## Comparing maximum gap near the Fermi level and maximum atomic spin moment in point defects in crystals that contain oxygen

We calculated the maximum gap near the Fermi level and maximum atomic spin moment of 9 point defects in crystals that contain oxygen with vdW-DF-cx, using SIESTA 5.4.2. The results are shown in the table below. The atomic positions and cell shapes come from an earlier relaxation with PBEsol.

| crystal | crystal structure | defect | max. gap near the Fermi level (eV) | max. spin moment of an atom (μB) |
|---|---|---|---|---|
| TiSiO4 | P2/c | 12.5% N | 0.922 | 0.66 |
| CaSO4 | Pmn2_1 | S vacancy, cell of 23 atoms | 3.267 | 1.73 |
| HfTiSi2O8 | I-4m2 | Si vacancy (site 1 of 2), cell of 35 atoms | 1.502 | 1.24 |
| MgCdSn2O6 | R3 | Ga-doped, cell of 40 atoms | 1.739 | 0.10 |
| RbSn2P3O12 | R-3 | Bi-doped, cell of 36 atoms | 2.397 | 0.14 |
| Ba2ZrO4 | I4/mmm | Sb-doped, cell of 35 atoms | 2.450 | 0.25 |
| YScTa2O8 | P2 | Y-on-Ta antisite (site 2 of 2), cell of 24 atoms | 3.865 | 0.38 |
| Al3NO3 | R-3m | N vacancy, cell of 55 atoms | 2.817 | 0.36 |
| TaAlO4 | Cmmm | W-doped, cell of 24 atoms | 0.931 | 0.50 |

The maximum atomic spin moment spans a range from 0.10 μB for Ga-doped MgCdSn2O6 up to 1.73 μB for the S vacancy in CaSO4. These are the smallest and largest values in the table. It is natural to ask whether the maximum atomic spin moment and the maximum gap near the Fermi level are linked. For the crystals in this table, there is no clear sign that they are.